For 19 nitrogen-doped crystals, density of states near the Fermi level and substitution energy were calculated with PBEsol in Quantum ESPRESSO, and the table gives the results.

```json
[
  {"crystal": "Si3Ge2Sn2C3", "crystal structure": "P3m1", "defect": "N-doped, cell of 30 atoms", "DOS within 0.4 eV of the Fermi level (states/eV per atom)": 0.1, "substitution energy (eV)": -0.673},
  {"crystal": "SrPd3O4", "crystal structure": "Pm-3n", "defect": "N-doped, cell of 32 atoms", "DOS within 0.4 eV of the Fermi level (states/eV per atom)": 0.3, "substitution energy (eV)": 2.835},
  {"crystal": "CdO", "crystal structure": "rock salt", "defect": "N-doped, cell of 32 atoms", "DOS within 0.4 eV of the Fermi level (states/eV per atom)": 0.3, "substitution energy (eV)": 4.373},
  {"crystal": "ZrC", "crystal structure": "rock salt", "defect": "N-doped, cell of 32 atoms", "DOS within 0.4 eV of the Fermi level (states/eV per atom)": 0.2, "substitution energy (eV)": -2.443},
  {"crystal": "RhO2", "crystal structure": "P4_2/mnm", "defect": "N-doped, cell of 24 atoms", "DOS within 0.4 eV of the Fermi level (states/eV per atom)": 0.5, "substitution energy (eV)": 2.193},
  {"crystal": "Ta2NbC3", "crystal structure": "I4/mmm", "defect": "N-doped, cell of 30 atoms", "DOS within 0.4 eV of the Fermi level (states/eV per atom)": 0.3, "substitution energy (eV)": -1.115},
  {"crystal": "Ta4NbC4", "crystal structure": "I4/m", "defect": "N-doped, cell of 36 atoms", "DOS within 0.4 eV of the Fermi level (states/eV per atom)": 0.3, "substitution energy (eV)": -1.040},
  {"crystal": "Si3Ge2C", "crystal structure": "P3m1", "defect": "N-doped, +2.25% biaxial strain in the (0001) plane, cell of 24 atoms", "DOS within 0.4 eV of the Fermi level (states/eV per atom)": 0.1, "substitution energy (eV)": -2.123},
  {"crystal": "Ti5S8", "crystal structure": "C2/m", "defect": "N-doped, cell of 26 atoms", "DOS within 0.4 eV of the Fermi level (states/eV per atom)": 0.5, "substitution energy (eV)": 0.697},
  {"crystal": "Zr4Pd2O", "crystal structure": "Fd-3m", "defect": "N-doped, cell of 28 atoms", "DOS within 0.4 eV of the Fermi level (states/eV per atom)": 0.9, "substitution energy (eV)": 1.316},
  {"crystal": "TaSiC2", "crystal structure": "R3m", "defect": "N-doped, cell of 28 atoms", "DOS within 0.4 eV of the Fermi level (states/eV per atom)": 0.4, "substitution energy (eV)": -1.429},
  {"crystal": "CuO", "crystal structure": "wurtzite", "defect": "N-doped, cell of 36 atoms", "DOS within 0.4 eV of the Fermi level (states/eV per atom)": 1.0, "substitution energy (eV)": 2.390},
  {"crystal": "TiRu3O8", "crystal structure": "Cmmm", "defect": "N-doped, cell of 24 atoms", "DOS within 0.4 eV of the Fermi level (states/eV per atom)": 0.6, "substitution energy (eV)": 1.749},
  {"crystal": "Al2Mo3C", "crystal structure": "P4_132", "defect": "N-doped, cell of 24 atoms", "DOS within 0.4 eV of the Fermi level (states/eV per atom)": 0.7, "substitution energy (eV)": -0.896},
  {"crystal": "LaB6", "crystal structure": "Pm-3m", "defect": "N-doped, cell of 28 atoms", "DOS within 0.4 eV of the Fermi level (states/eV per atom)": 0.2, "substitution energy (eV)": 2.370},
  {"crystal": "WMoC2", "crystal structure": "Pmm2", "defect": "N-doped, cell of 32 atoms", "DOS within 0.4 eV of the Fermi level (states/eV per atom)": 0.2, "substitution energy (eV)": -1.407},
  {"crystal": "Ti3C2F", "crystal structure": "P-4m2", "defect": "N-doped, cell of 24 atoms", "DOS within 0.4 eV of the Fermi level (states/eV per atom)": 0.7, "substitution energy (eV)": -2.278},
  {"crystal": "InCu3O2", "crystal structure": "R-3m", "defect": "N-doped, cell of 24 atoms", "DOS within 0.4 eV of the Fermi level (states/eV per atom)": 0.2, "substitution energy (eV)": 2.308},
  {"crystal": "TaC", "crystal structure": "rock salt", "defect": "N-doped, cell of 32 atoms", "DOS within 0.4 eV of the Fermi level (states/eV per atom)": 0.3, "substitution energy (eV)": -1.126}
]
```

Across these crystals, density of states near the Fermi level and substitution energy appear unrelated. Averaged over the 10 crystals that contain carbon, the substitution energy is -1.453 eV, against 2.248 eV for the rest. Energies are given for neutral defects, with the pure elements as the source and sink of atoms.